For 17 crystals of space group P3m1, we calculated minimum direct gap, transverse speed of sound and bulk modulus with PBEsol, using the unnamed code. The results are given in the following table. The mean atomic mass listed in the table is not a calculated result. It follows directly from the chemical formula.

| crystal | minimum direct gap (eV) | transverse speed of sound (km/s) | bulk modulus (GPa) | mean atomic mass (u) |
|---|---|---|---|---|
| MgZrN2 | 2.9 | 3.7 | 174.06 | 35.89 |
| AlGa5N6 | 2.1 | 4.4 | 191.09 | 38.30 |
| ScGa5N6 | 2.0 | 3.8 | 177.27 | 39.80 |
| B3SbAsP | 1.5 | 4.8 | 132.20 | 43.35 |
| Al2GaAs2P | 1.3 | 3.3 | 76.01 | 50.75 |
| Zn3CdSe2S2 | 1.2 | 2.3 | 66.36 | 66.33 |
| Al3GaIn2P6 | 1.1 | 3.4 | 78.44 | 47.18 |
| AlGaInN3 | 0.8 | 3.8 | 168.99 | 42.26 |
| Zn3HgSe2S2 | 0.7 | 2.1 | 65.96 | 77.35 |
| ScIn3N4 | 0.6 | 2.9 | 138.75 | 55.68 |
| Mg2CdHgTe4 | 0.6 | 1.5 | 38.57 | 109.00 |
| Zn3Te2Se | 0.5 | 2.1 | 53.99 | 88.39 |
| Al2InSbP2 | 0.5 | 2.9 | 66.31 | 58.75 |
| MgZnCdO3 | 0.5 | 2.3 | 117.46 | 41.68 |
| Zn6Te3Se2S | 0.4 | 2.2 | 57.19 | 80.42 |
| AlIn5As3P3 | 0.3 | 2.5 | 63.48 | 76.56 |
| ScIn5N6 | 0.3 | 2.9 | 137.85 | 58.59 |

Among these crystals, B3SbAsP has the highest transverse speed of sound (4.8 km/s), while Mg2CdHgTe4 has the lowest (1.5 km/s). When the crystals are compared pairwise, the one with the higher transverse speed of sound mostly has the lower mean atomic mass. Not every pair follows the rule. For B3SbAsP the transverse speed of sound is 4.8 km/s and for MgZrN2 it is 3.7 km/s, yet the mean atomic mass of B3SbAsP (43.35 u) is higher than that of MgZrN2 (35.89 u).